### Results for crystals of two elements: elastic constant C33, density, elastic constant C12 and volume per atom

This table gives the elastic constant C33, density, elastic constant C12 and volume per atom of 9 crystals of two elements. The values are results of calculations with EAM in LAMMPS.

```json
[
  {"crystal": "Ti3Ta2 (P3m1)", "C33 (GPa)": 207.0, "density (g/cm³)": 9.452, "C12 (GPa)": 339, "volume per atom (Å³)": 17.8},
  {"crystal": "TaPd3 (I4/mmm)", "C33 (GPa)": 217.4, "density (g/cm³)": 13.200, "C12 (GPa)": 250, "volume per atom (Å³)": 15.7},
  {"crystal": "Fe3Pd2 (I4/mmm)", "C33 (GPa)": 175.2, "density (g/cm³)": 9.910, "C12 (GPa)": 154, "volume per atom (Å³)": 12.7},
  {"crystal": "NiPd (I4_1/amd)", "C33 (GPa)": 196.5, "density (g/cm³)": 10.435, "C12 (GPa)": 147, "volume per atom (Å³)": 13.1},
  {"crystal": "Au5Pd3 (I4/mmm)", "C33 (GPa)": 198.9, "density (g/cm³)": 16.799, "C12 (GPa)": 130, "volume per atom (Å³)": 16.1},
  {"crystal": "Ag3Au5 (I4/mmm)", "C33 (GPa)": 165.5, "density (g/cm³)": 16.204, "C12 (GPa)": 104, "volume per atom (Å³)": 16.8},
  {"crystal": "FeAg (P4/mmm)", "C33 (GPa)": 170.8, "density (g/cm³)": 9.076, "C12 (GPa)": 78, "volume per atom (Å³)": 15.0},
  {"crystal": "FeCu3 (P4/mmm)", "C33 (GPa)": 149.0, "density (g/cm³)": 8.611, "C12 (GPa)": 63, "volume per atom (Å³)": 11.9},
  {"crystal": "CoCu2 (I4/mmm)", "C33 (GPa)": 162.4, "density (g/cm³)": 8.873, "C12 (GPa)": 51, "volume per atom (Å³)": 11.6}
]
```

The elastic constant C12 and the elastic constant C33 tend to rise together. Where the elastic constant C12 is higher, the elastic constant C33 is mostly higher too. Compare Fe3Pd2 and Au5Pd3. The elastic constant C12 of Fe3Pd2 is higher, at 154 GPa against 130 GPa. Yet its elastic constant C33 is lower: 175.2 GPa against 198.9 GPa. We may divide the table into two groups. The 3 crystals that contain iron have a mean elastic constant C33 of 165.0 GPa. The others have one of 191.3 GPa.